**Calculated mean nearest-neighbour distances of crystals that contain tin**

For 19 crystals that contain tin, mean nearest-neighbour distances were calculated with PBEsol using GPAW 26.7.0. The results are given below. The mean atomic mass follows directly from the composition and is not a calculation result.

| crystal | structure | mean nearest-neighbour distance (Å) | mean atomic mass (u) |
|---|---|---|---|
| Si12SnC3 | P3m1 | 2.098 | 30.74 |
| Si7Sn | P3m1 | 2.384 | 39.41 |
| Sr2TiSnO6 | Fm-3m | 2.127 | 43.78 |
| SnO2 | Pa-3 | 2.084 | 50.24 |
| ZnSnN2 | Pmn2_1 | 2.031 | 53.03 |
| Ge4SnC | Cm | 2.268 | 70.21 |
| SiSn | Pm | 2.502 | 73.40 |
| Co7Ag2Sn3 | P3m1 | 2.508 | 82.03 |
| ScAgSn | P-62m | 2.812 | 90.51 |
| GeSn | Pmna | 2.565 | 95.67 |
| GeSn | P-6m2 | 2.561 | 95.67 |
| LaNi2Sn2 | I4/mmm | 2.675 | 98.74 |
| Hf4Ni4Ge3Sn | P-43m | 2.524 | 107.11 |
| Ru3OsGeSn3 | P1 | 2.560 | 115.27 |
| Ag3AuSn4 | P2/m | 2.804 | 124.43 |
| In2AgAuSn6 | C2 | 2.846 | 124.67 |
| CuAgHgSnTe4 | C2 | 2.633 | 125.14 |
| CsSn | Cmcm | 3.383 | 125.81 |
| WSn2 | P6_222 | 2.887 | 140.42 |

Mean atomic mass and mean nearest-neighbour distance tend to move together here. Crystals with a higher mean atomic mass mostly show a larger mean nearest-neighbour distance. The tendency does not hold for Ru3OsGeSn3 compared with ScAgSn. With mean atomic mass values of 115.27 u and 90.51 u, their mean nearest-neighbour distances are 2.560 Å and 2.812 Å, so the mean nearest-neighbour distance of Ru3OsGeSn3 is smaller. Ag3AuSn4 and CsSn have nearly the same mean atomic mass (124.43 u and 125.81 u) but clearly different mean nearest-neighbour distances (2.804 Å and 3.383 Å).